Calculations with PBE in CP2K provided the volume per atom and band gap of the 9 crystals that contain cerium listed here.

```
crystal               volume per atom (Å³)  band gap (eV)
CeHf3O8 (Pm-3m)                       11.4            2.2
Ce2ZrO6 (I4/mmm)                      12.8            2.0
CeSO (half-Heusler)                   19.3            0.3
Ce2ZrO6 (P-3m1)                       12.8            1.7
CeSeO (half-Heusler)                  22.1            0.0
CeGaNi2P (I4mm)                       16.1            0.0
Ce3HfO8 (Pm-3m)                       12.9            1.8
Ce2ZrO6 (Immm)                        12.8            2.0
Ce3HfO8 (P4/mmm)                      12.9            1.9
```

As a tendency, the volume per atom is smaller for the crystals with a larger band gap. Ce3HfO8 (P4/mmm) and Ce2ZrO6 (P-3m1) run against this tendency. The band gap is 1.9 eV for Ce3HfO8 (P4/mmm) and 1.7 eV for Ce2ZrO6 (P-3m1), but the volume per atom of Ce3HfO8 (P4/mmm), 12.9 Å³, is larger than that of Ce2ZrO6 (P-3m1), 12.8 Å³.